This table summarises the change in volume per atom and distance to the site's neighbours of 10 point defects in crystals that contain molybdenum. Each value comes from a PBE+D3(BJ) calculation run in VASP.

```
crystal    crystal structure                      defect  change in volume (%)  mean distance to neighbours (Å)
W3MoTe8                   Pm                    12.5% As                -3.543                             2.66
Mo3TeSe4S                 Cm   P-doped, cell of 27 atoms                -2.434                             2.42
TaMoSe4                P-3m1  Cl-doped, cell of 36 atoms                -0.506                             2.52
MoTeS                  P-3m1                    8.33% Re                -0.482                             2.69
MoS2                     R3m  Ta-doped, cell of 36 atoms                -0.135                             2.44
TaMoSe3S                P3m1  Cl-doped, cell of 24 atoms                 0.426                             2.57
VMo3Te2S6               P3m1  Br-doped, cell of 36 atoms                 0.744                             2.63
WMoP2Cl2                P3m1  Te-doped, cell of 24 atoms                 0.872                             2.71
W3MoSe5S3               P3m1  Bi-doped, cell of 36 atoms                 1.270                             2.88
W2Mo2SeS7                 Cm  Sb-doped, cell of 24 atoms                 1.942                             2.78
```

On the whole, the distance to the site's neighbours tends to rise with the change in volume per atom. The tendency does not hold for Ta-doped MoS2 and W3MoTe8 with 12.5% As. The change in volume per atom is -0.135 % for Ta-doped MoS2 and -3.543 % for W3MoTe8 with 12.5% As, while the distance to the site's neighbours is 2.44 Å and 2.66 Å respectively, so the distance to the site's neighbours of Ta-doped MoS2 is smaller. Bi-doped W3MoSe5S3 tops the table for distance to the site's neighbours with 2.88 Å, while P-doped Mo3TeSe4S comes last with 2.42 Å.